# Calculated birefringence and formation energy of crystals that contain hafnium

For each of 12 crystals that contain hafnium, the birefringence and formation energy were calculated using PBE as implemented in VASP, and the results are collected in the following table.

| crystal | structure | birefringence, extraordinary less ordinary index | formation energy (eV/atom) |
|---|---|---|---|
| Mg4HfN4 | P-43m | 0.0000 | -0.77 |
| RbKHfCl6 | F-43m | 0.0000 | -2.01 |
| Rb2HfCl6 | Fm-3m | 0.0000 | -2.03 |
| CsRbHfCl6 | F-43m | 0.0000 | -2.05 |
| HfGeO3 | cubic perovskite | 0.0000 | -2.19 |
| HfTiGe2O8 | I-4m2 | 0.1143 | -2.38 |
| HfGeO4 | P6_3mc | 0.0020 | -2.49 |
| Hf2TiSnO8 | P-42m | 0.1075 | -2.88 |
| ZrHfSi2O8 | I-4m2 | 0.0601 | -3.18 |
| Sr2HfTiO6 | I4/m | 0.0153 | -3.27 |
| Cs2HfF6 | P-3m1 | -0.0232 | -3.49 |
| HfO2 | P4_2/nmc | -0.1193 | -3.51 |

- Across the table, the birefringence is highest for HfTiGe2O8 (0.1143) and lowest for HfO2 (-0.1193).
- For the crystals considered here, knowing the formation energy gives little indication of the birefringence.
- Cs2HfF6 and HfO2 have almost the same formation energy (-3.49 eV/atom and -3.51 eV/atom) but clearly different values of birefringence (-0.0232 and -0.1193).